In the following table, 9 crystals of space group P4/mmm that contain nickel are compared by their mean nearest-neighbour distance and elastic constant C44, as calculated with MACE-MPA-0 in MACE 0.3.16. No calculation is involved in the mean atomic mass, which is obtained from the formula of each crystal.

| crystal | mean atomic mass (u) | mean nearest-neighbour distance (Å) | C44 (GPa) |
|---|---|---|---|
| FeCoNi6 | 58.37 | 2.4963 | 138.7 |
| CrFe2CoNi8 | 57.68 | 2.5008 | 133.8 |
| Fe6CoNi | 56.59 | 2.4781 | 123.7 |
| FeCo2Ni | 58.10 | 2.5051 | 118.2 |
| Fe2Co2NiPd | 65.78 | 2.4588 | 116.9 |
| Co4Ni5Mo3 | 68.09 | 2.5231 | 110.5 |
| Ni6PbSb | 85.14 | 2.6285 | 78.3 |
| Ti4NiIr5 | 121.13 | 2.6309 | 67.2 |
| Ti5Ni3 | 51.93 | 2.6158 | 55.0 |

Of the crystals listed, FeCoNi6 has the highest elastic constant C44, at 138.7 GPa, and Ti5Ni3 has the lowest, at 55.0 GPa. A higher elastic constant C44 tends to go with a smaller mean nearest-neighbour distance, although the relation is not strict. The tendency does not hold for CrFe2CoNi8 and Fe2Co2NiPd: CrFe2CoNi8 has the higher elastic constant C44 of the two, 133.8 GPa against 116.9 GPa, but its mean nearest-neighbour distance, 2.5008 Å, is larger than that of Fe2Co2NiPd, 2.4588 Å.